### Computed formation energies across crystals that contain carbon

For this exercise we computed the formation energies of 11 crystals that contain carbon with PBEsol, using GPAW, and collected the results in the following table. Keep in mind that the mean atomic mass needs no calculation at all: the formula alone determines it.

```
crystal    structure  mean atomic mass (u)  formation energy (eV/atom)
HfTi2CN2      I4/mmm                  52.4                      -1.532
Hf4Al2CN       P-3m1                  99.2                      -0.948
Ta5NbC3N3       Imm2                  89.6                      -0.792
Ti2AlC      P6_3/mmc                  33.7                      -0.755
Ta2C            Pbcn                 124.6                      -0.621
V3C2F          P-4m2                  32.6                      -0.546
Ta2GeC          R-3m                 111.6                      -0.441
Y6Tl2SiC       Fm-3m                  98.2                      -0.437
TiAlWC         P-3m1                  67.7                      -0.427
TiV2C           Cmcm                  40.4                      -0.423
GeSnSeC          R3m                  70.6                       0.709
```

As for the formation energy, the two ends of the range are marked by GeSnSeC with 0.709 eV/atom and by HfTi2CN2 with -1.532 eV/atom. The formation energy and the mean atomic mass do not appear to be related in any clear way for these crystals. Grouping the crystals gives the following means for the formation energy: -1.091 eV/atom for the 3 that contain nitrogen, and -0.368 eV/atom for the remainder.